### Density, volume per atom and density of states near the Fermi level of crystals of space group P6_3/mmc

Table of density, volume per atom and density of states near the Fermi level, calculated with RPBE in SIESTA 5.4.2, covering 11 crystals of space group P6_3/mmc. Mean atomic mass comes straight from the formula, not from the calculations.

```
crystal  density (g/cm³)  volume per atom (Å³)  mean atomic mass (u)  DOS within 0.2 eV of the Fermi level (states/eV per atom)
TiC                 4.02                12.374                 29.94                                                        0.1
Ti2CS               4.52                12.841                 34.95                                                        0.3
TaMoN2             11.85                10.685                 76.23                                                        0.3
NbMoN2              8.43                10.682                 54.22                                                        0.3
Mg3Cd               3.41                22.549                 46.33                                                        0.3
TaC                12.01                13.345                 96.48                                                        0.4
NiSi                4.48                16.090                 43.39                                                        0.6
InNiAg              8.70                17.912                 93.79                                                        0.6
InNiAu             11.37                18.039                123.49                                                        0.6
TiMoN2              7.06                10.103                 42.96                                                        0.6
Ti3Pb               7.53                19.336                 87.70                                                        1.3
```

TaC has the highest density, at 12.01 g/cm³. Mg3Cd has the lowest, at 3.41 g/cm³. There is a general tendency here for a higher density to go with a higher mean atomic mass. Against the trend, Ti2CS has a mean atomic mass of 34.95 u, lower than the 46.33 u of Mg3Cd, even though its density of 4.52 g/cm³ is higher than the 3.41 g/cm³ of Mg3Cd. Mg3Cd is the less dense of the two even though its atoms are heavier. The reason is that they take up more room: 22.549 Å³ per atom against 12.841 Å³ for Ti2CS. A further case: density is 11.85 g/cm³ for TaMoN2 and 8.70 g/cm³ for InNiAg, so TaMoN2 has the higher density. Even so, the mean atomic mass of TaMoN2 (76.23 u) is lower than that of InNiAg (93.79 u). The heavier atoms of InNiAg would raise its density, but a volume per atom of 17.912 Å³, against 10.685 Å³ for TaMoN2, more than offsets them. Hence InNiAg is the less dense.